The table lists 10 point defects in crystals that contain tin together with their distance to the site's neighbours and change in volume per atom, calculated with PBEsol in VASP 6.6.1.

| crystal | crystal structure | defect | mean distance to neighbours (Å) | change in volume (%) |
|---|---|---|---|---|
| Si4GeSnC4 | R3m | 25% B | 2.02 | 4.796 |
| Si4Ge2SnC3 | R3m | Al-doped, cell of 30 atoms | 1.96 | −0.149 |
| Ag3Sn | Pmmn | 16.7% Zn | 2.94 | −0.773 |
| MnCoSn2 | Heusler | 12.5% Pb | 2.88 | 3.537 |
| GeSn | zinc blende | Sb-doped, cell of 32 atoms | 2.69 | 0.986 |
| HfSnO4 | Cmmm | Bi-doped, +3% biaxial strain in the (001) plane, cell of 24 atoms | 2.23 | 1.653 |
| Si3GeSnC3 | P3m1 | In-doped, cell of 32 atoms | 2.73 | 0.343 |
| ZnSnSb2 | I-42d | 10% Ag | 2.66 | 0.047 |
| Pd2Pt2GeSn | Pmmm | 25% In | 2.89 | 2.320 |
| TiSn3Se4S4 | Cm | P-doped, cell of 24 atoms | 2.39 | 3.121 |

The change in volume per atom gives no reliable indication of the distance to the site's neighbours in this set. The largest change in volume per atom in the table belongs to Si4GeSnC4 with 25% B, with 4.796 %, and the smallest to Ag3Sn with 16.7% Zn, with −0.773 %.